### Surface energy, net spin moment per atom and density of states near the Fermi level across films that contain iron

For 6 films that contain iron, we calculated the surface energy, net spin moment per atom and density of states near the Fermi level. The calculations used PBE and were carried out in the unnamed plane-wave code.

```
crystal	crystal structure	film	surface energy (J/m²)	net moment per atom (μB)	DOS within 0.2 eV of the Fermi level (states/eV per atom)
Fe5Ni4Pt(110)	Pmmm	4.2 Å	1.984	1.755	1.07
Fe2PdPt(110)	Pmmm	6.6 Å	1.692	1.727	0.87
MnFeGe2(001)	P2_1	4.7 Å	1.082	1.189	0.64
FePd3(110)	Pmmm	6.7 Å	1.427	1.051	0.99
FeGe(001)	P2_13	4.7 Å	1.074	1.022	0.87
FeSb2(001)	Pnnm	8.3 Å	0.964	0.552	0.92
```

Crystals with a larger net spin moment per atom tend to have a higher surface energy as well. Compare MnFeGe2(001) with FePd3(110). The net spin moment per atom is 1.189 μB for MnFeGe2(001) and 1.051 μB for FePd3(110). The surface energy is 1.082 J/m² for MnFeGe2(001) and 1.427 J/m² for FePd3(110). So MnFeGe2(001) has the larger net spin moment per atom but the lower surface energy.